In the following table, 7 crystals that contain magnesium are compared by their effective hole mass, effective electron mass and band gap, as calculated with PW91 in VASP 6.6.1. For the relaxation of the structures, which was done first, PBEsol was used. As a quantity determined by the formula, the mean atomic mass is not among the calculated results.

```json
[
  {"crystal": "Mg4Si3GeSe12 (R3)", "mean atomic mass (u)": 60.09, "hole mass (mₑ)": 0.558, "electron mass (mₑ)": 0.18, "band gap (eV)": 0.31},
  {"crystal": "Mg3Zn5O8 (P3m1)", "mean atomic mass (u)": 32.99, "hole mass (mₑ)": 0.945, "electron mass (mₑ)": 0.24, "band gap (eV)": 1.38},
  {"crystal": "MgZnSn2O6 (R3)", "mean atomic mass (u)": 42.31, "hole mass (mₑ)": 2.029, "electron mass (mₑ)": 0.25, "band gap (eV)": 2.05},
  {"crystal": "MgZnGe2O6 (R3)", "mean atomic mass (u)": 33.09, "hole mass (mₑ)": 2.261, "electron mass (mₑ)": 0.29, "band gap (eV)": 3.05},
  {"crystal": "MgZnSi2O6 (R3)", "mean atomic mass (u)": 24.18, "hole mass (mₑ)": 2.234, "electron mass (mₑ)": 0.39, "band gap (eV)": 4.67},
  {"crystal": "MgZn3Cd2O6 (R3)", "mean atomic mass (u)": 45.10, "hole mass (mₑ)": 0.461, "electron mass (mₑ)": 0.15, "band gap (eV)": 0.72},
  {"crystal": "Mg2Hg3Te5 (Imm2)", "mean atomic mass (u)": 128.84, "hole mass (mₑ)": 0.121, "electron mass (mₑ)": 0.05, "band gap (eV)": 0.42}
]
```

Values of the effective hole mass extend from 2.261 mₑ in the case of MgZnGe2O6 to 0.121 mₑ in the case of Mg2Hg3Te5. There is a general tendency for the effective hole mass to be larger when the effective electron mass is larger.

Compared with MgZnGe2O6, MgZnSi2O6 has a larger effective electron mass (0.39 mₑ versus 0.29 mₑ) but a smaller effective hole mass (2.234 mₑ versus 2.261 mₑ), contrary to the general pattern. In the series MgZnSi2O6 2.234 mₑ, MgZnGe2O6 2.261 mₑ, MgZnSn2O6 2.029 mₑ, where one element is replaced by the next one down in the same group, the effective hole mass does not change in a single direction.

With PW91, calculated band gaps tend to fall below the measured values.